**Density and formation energy of crystals that contain nitrogen: calculated values**

The table lists the density and formation energy of 7 crystals that contain nitrogen, as calculated with PBEsol in the unnamed plane-wave code. The mean atomic mass in the table is not a result of the calculations but follows from the formula.

```json
[
  {"crystal": "Si3P2N2 (P2_1/m)", "density (g/cm³)": 2.90, "mean atomic mass (u)": 25, "formation energy (eV/atom)": -0.419},
  {"crystal": "Sc2Al3GaN6 (C2/m)", "density (g/cm³)": 4.75, "mean atomic mass (u)": 27, "formation energy (eV/atom)": -1.333},
  {"crystal": "InBN2 (Cm)", "density (g/cm³)": 6.33, "mean atomic mass (u)": 38, "formation energy (eV/atom)": -0.033},
  {"crystal": "VMoN2 (Pnnm)", "density (g/cm³)": 7.95, "mean atomic mass (u)": 44, "formation energy (eV/atom)": -0.928},
  {"crystal": "Cr6Cu2CN (Fm-3m)", "density (g/cm³)": 7.28, "mean atomic mass (u)": 47, "formation energy (eV/atom)": 0.030},
  {"crystal": "WMoN2 (R3)", "density (g/cm³)": 12.97, "mean atomic mass (u)": 77, "formation energy (eV/atom)": -0.501},
  {"crystal": "ZrHf3WMoN6 (R3)", "density (g/cm³)": 12.31, "mean atomic mass (u)": 83, "formation energy (eV/atom)": -1.147}
]
```

Of all entries, Cr6Cu2CN has the highest formation energy, at 0.030 eV/atom, while Sc2Al3GaN6 has the lowest, at -1.333 eV/atom. No clear relation between the density and the formation energy is seen in this table.